In the table below are the density, elastic constant C44 and transverse speed of sound of 11 crystals of two elements. These values were not taken from elsewhere but calculated by us with SevenNet-0 in SevenNet.

```
crystal    structure  density (g/cm³)  C44 (GPa)  transverse speed of sound (km/s)
TiC      zinc blende              3.7       6.27                             1.672
MgZr3          Pm-3n              5.5       9.65                             1.696
CdSe     zinc blende              5.3      17.81                             1.559
CuSe     zinc blende              5.7      19.90                             1.597
CoSi2       fluorite              5.0      20.49                             1.597
HfO2        I4_1/amd              8.2      30.06                             2.422
V3Ni           Pm-3n              6.9      43.33                             2.475
CdO        rock salt              7.8      46.44                             2.375
RuO2            Pa-3              7.5      87.85                             3.311
MoB3            R-3m              5.8     103.96                             4.364
AlCo       CsCl type              6.1     107.42                             3.495
```

Among these crystals, HfO2 has the highest density, at 8.2 g/cm³, while TiC has the lowest, at 3.7 g/cm³. Looking across the table, the density and the elastic constant C44 mostly move together, so that a higher density usually comes with a higher elastic constant C44. This tendency does not hold everywhere. HfO2 has a higher density than MoB3 (8.2 g/cm³ against 5.8 g/cm³), yet its elastic constant C44 of 30.06 GPa is lower than the 103.96 GPa of MoB3. The comparison of CdO with AlCo also runs against the trend, since CdO reaches a higher density (7.8 g/cm³ versus 6.1 g/cm³) but its elastic constant C44 (46.44 GPa) is lower than that of AlCo (107.42 GPa). Taking the mean density separately, we obtain 7.8 g/cm³ for the 3 crystals that contain oxygen and 5.5 g/cm³ for all others.